The table below gives electron affinity and band gap for 10 films that contain arsenic, calculated with MS2 using VASP. The atomic positions and cell shapes were taken from a prior relaxation with PBEsol.

| crystal | crystal structure | film | electron affinity (eV) | band gap (eV) |
|---|---|---|---|---|
| In3SbAsP(11-20) | P3m1 | 6.5 Å | 4.6 | 0.418 |
| AlGa4AsP4(100) | Imm2 | 5.8 Å | 5.0 | 0.462 |
| CdGeAs2(110) | I-42d | 8.4 Å | 4.4 | 0.695 |
| AlBBiAs(11-20) | R3m | 7.9 Å | 4.1 | 0.697 |
| AlAs(110) | zinc blende | 10.0 Å | 4.6 | 1.042 |
| Ge15As2N18(0001) | – | 8 Å, As at the surface | 4.5 | 1.221 |
| Al2GaIn3As3P3(010) | Cm | 12.3 Å | 4.1 | 1.352 |
| Al3In2As5(100) | Imm2 | 8.3 Å | 4.1 | 1.367 |
| Al5As4P(100) | I-4m2 | 8.0 Å | 4.3 | 1.442 |
| AlIn4AsP4(11-20) | R3m | 8.3 Å | 4.0 | 1.502 |

As a rule, the electron affinity is smaller where the band gap is larger. This is a tendency, not a strict law. Compare AlAs(110) with CdGeAs2(110). Although AlAs(110) has the larger band gap (1.042 eV, against 0.695 eV), its electron affinity of 4.6 eV is larger than the 4.4 eV of CdGeAs2(110).

The mean electron affinity is 4.2 eV among the 4 crystals that contain indium and 4.5 eV among the others. Of the crystals listed, AlGa4AsP4(100) has the largest electron affinity (5.0 eV) and AlIn4AsP4(11-20) the smallest (4.0 eV).